# Calculated surface energy, ionisation energy, electron affinity and band gap of films with (001) faces

The calculations cover 6 films with (001) faces. They were run with PBEsol in Quantum ESPRESSO 7.5. The table collects the resulting surface energy, ionisation energy, electron affinity and band gap.

\begin{tabular}{lrrrrrr}
\hline
crystal & crystal structure & film & surface energy (J/m²) & ionisation energy (eV) & electron affinity (eV) & band gap (eV) \\
\hline
SnF2(001) & P2\_12\_12\_1 & 12.4 Å & 0.1 & 5.618 & 2.2 & 3.38 \\
Li2TiF6(001) & P4\_2/mnm & 4.5 Å & 0.3 & 8.415 & 3.6 & 4.81 \\
KSbO2(001) & C2/c & 9.2 Å & 0.3 & 4.458 & 2.5 & 1.94 \\
HfGeO4(001) & I4\_1/a & 7.8 Å & 1.1 & 7.572 & 3.9 & 3.71 \\
ZrO2(001) & P2\_1/c & 10.4 Å & 1.5 & 7.062 & 3.5 & 3.56 \\
HfO2(001) & P4\_2/mnm & 9.6 Å & 1.8 & 6.043 & 2.0 & 4.00 \\
\hline
\end{tabular}

The ionisation energy and the band gap tend to go together. A higher ionisation energy mostly comes with a larger band gap. One exception is HfGeO4(001) against HfO2(001). HfGeO4(001) has the higher ionisation energy (7.572 eV against 6.043 eV). Yet its band gap is smaller: 3.71 eV against 4.00 eV. Of all crystals in the table, Li2TiF6(001) has the largest band gap, at 4.81 eV. The smallest band gap belongs to KSbO2(001), at 1.94 eV.